## Table of densities of states near the Fermi level for crystals that contain silicon

Calculations with RPBE in SIESTA 5.4.2 give the densities of states near the Fermi level of the 12 crystals that contain silicon shown in the table. All structures had been relaxed with PBEsol before these calculations were made. The mean atomic mass follows from the formula alone and is not computed.

```
crystal	structure	mean atomic mass (u)	DOS within 0.2 eV of the Fermi level (states/eV per atom)
HfPtRuSi2	I-4m2	106.2	0.35
ZrHf2WSi4	Pmm2	93.0	0.49
MnFePdSi	F-43m	61.3	0.37
CrMoSi2	P2_1	51.0	0.88
Mn2CdSi	P4/mmm	62.6	0.55
NiSi2	P-3m1	38.3	0.29
CoNiSi2	Pmn2_1	43.4	0.34
TiPtSi2	Pmn2_1	74.8	0.42
TiSi2	Fddd	34.7	0.36
YCo2Si2	I4/mmm	52.6	0.55
HfNi2Si2	I4/mmm	70.4	0.52
CoAuSiGe	Pmn2_1	89.2	0.39
```

At one end of the density of states near the Fermi level range stands CrMoSi2 with 0.88 states/eV per atom. At the other end stands NiSi2 with 0.29 states/eV per atom. Plotting the mean atomic mass against the density of states near the Fermi level for these entries gives no recognizable trend.